**The formation energy, Young's modulus and bulk modulus of crystals of space group C2**

Using UPET with PET-OMat-S, the formation energy, Young's modulus and bulk modulus were calculated for 14 crystals of space group C2, and the results are gathered in the table. Only the mean atomic mass is not computed here. It is fixed by the formula of each crystal.

```json
[
  {"crystal": "Si11Sn", "mean atomic mass (u)": 36, "formation energy (eV/atom)": 0.0441, "Young's modulus (GPa)": 134.5, "bulk modulus (GPa)": 81},
  {"crystal": "In3Au7", "mean atomic mass (u)": 172, "formation energy (eV/atom)": -0.1318, "Young's modulus (GPa)": 33.5, "bulk modulus (GPa)": 85},
  {"crystal": "ZnHg2Te3", "mean atomic mass (u)": 142, "formation energy (eV/atom)": -0.1896, "Young's modulus (GPa)": 25.1, "bulk modulus (GPa)": 16},
  {"crystal": "CdHg5Te2Se2S2", "mean atomic mass (u)": 133, "formation energy (eV/atom)": -0.2205, "Young's modulus (GPa)": 37.7, "bulk modulus (GPa)": 41},
  {"crystal": "ZnHg2Se3", "mean atomic mass (u)": 117, "formation energy (eV/atom)": -0.3008, "Young's modulus (GPa)": 21.2, "bulk modulus (GPa)": 14},
  {"crystal": "V2MnCuSe7", "mean atomic mass (u)": 70, "formation energy (eV/atom)": -0.3305, "Young's modulus (GPa)": 26.3, "bulk modulus (GPa)": 36},
  {"crystal": "Ba4Si7Ge", "mean atomic mass (u)": 68, "formation energy (eV/atom)": -0.3373, "Young's modulus (GPa)": 69.3, "bulk modulus (GPa)": 46},
  {"crystal": "TiTa3Si6Ge2", "mean atomic mass (u)": 75, "formation energy (eV/atom)": -0.4228, "Young's modulus (GPa)": 273.3, "bulk modulus (GPa)": 164},
  {"crystal": "In2CuAgSe2S2", "mean atomic mass (u)": 78, "formation energy (eV/atom)": -0.4432, "Young's modulus (GPa)": 48.8, "bulk modulus (GPa)": 53},
  {"crystal": "TiMoSi3Ge", "mean atomic mass (u)": 50, "formation energy (eV/atom)": -0.4437, "Young's modulus (GPa)": 282.8, "bulk modulus (GPa)": 164},
  {"crystal": "Hf2Nb4B5", "mean atomic mass (u)": 71, "formation energy (eV/atom)": -0.5206, "Young's modulus (GPa)": 295.2, "bulk modulus (GPa)": 187},
  {"crystal": "Zr3Hf5Si8", "mean atomic mass (u)": 87, "formation energy (eV/atom)": -0.8617, "Young's modulus (GPa)": 220.1, "bulk modulus (GPa)": 145},
  {"crystal": "Ta3NbP4", "mean atomic mass (u)": 95, "formation energy (eV/atom)": -0.9379, "Young's modulus (GPa)": 285.7, "bulk modulus (GPa)": 202},
  {"crystal": "MgAl2Se2S2", "mean atomic mass (u)": 43, "formation energy (eV/atom)": -1.0886, "Young's modulus (GPa)": 52.5, "bulk modulus (GPa)": 36}
]
```

There is a general trend for the Young's modulus to be higher where the bulk modulus is higher. Still, there are departures from the trend, such as In3Au7 and Ba4Si7Ge. Here In3Au7 has the higher bulk modulus, at 85 GPa against 46 GPa, while its Young's modulus is lower, at 33.5 GPa against 69.3 GPa.